## Formation energies across crystals of two elements

For 14 crystals of two elements, formation energies were calculated with r2SCAN+D4 in the unnamed plane-wave code and are tabulated below. The column of mean atomic mass follows directly from each formula.

| crystal | mean atomic mass (u) | formation energy (eV/atom) |
|---|---|---|
| MoPt2 (Immm) | 162.0 | -0.395 |
| PbSe (Cmcm) | 143.1 | -0.641 |
| InSb (Cmcm) | 118.3 | -0.066 |
| Rh2Ge (Pnma) | 92.8 | -0.482 |
| GaAs (rock salt) | 72.3 | -0.053 |
| CsH (Pm-3m) | 67.0 | -0.312 |
| Na2Te (antifluorite) | 57.9 | -1.112 |
| ZrSi2 (Cmcm) | 49.1 | -0.686 |
| SrO2 (Pnma) | 39.9 | -2.116 |
| NiSi2 (fluorite) | 38.3 | -0.382 |
| Nb2O5 (C2/c) | 38.0 | -2.935 |
| V2O5 (Pmmn) | 26.0 | -2.499 |
| V2O5 (P2_1/m) | 26.0 | -2.490 |
| V2O5 (C2/m) | 26.0 | -2.334 |

The formation energy ranges from -2.935 eV/atom for Nb2O5 to -0.053 eV/atom for GaAs. Crystals with a higher mean atomic mass mostly have a higher formation energy as well. Counter to this, the formation energy of MoPt2 (-0.395 eV/atom) is lower than that of GaAs (-0.053 eV/atom), although MoPt2 has the higher mean atomic mass (162.0 u against 72.3 u). Despite similar mean atomic masses, 38.3 u and 38.0 u, the formation energy of NiSi2 (-0.382 eV/atom) differs clearly from that of Nb2O5 (-2.935 eV/atom). The mean formation energy is -2.475 eV/atom for the 5 crystals that contain oxygen and -0.459 eV/atom for all others.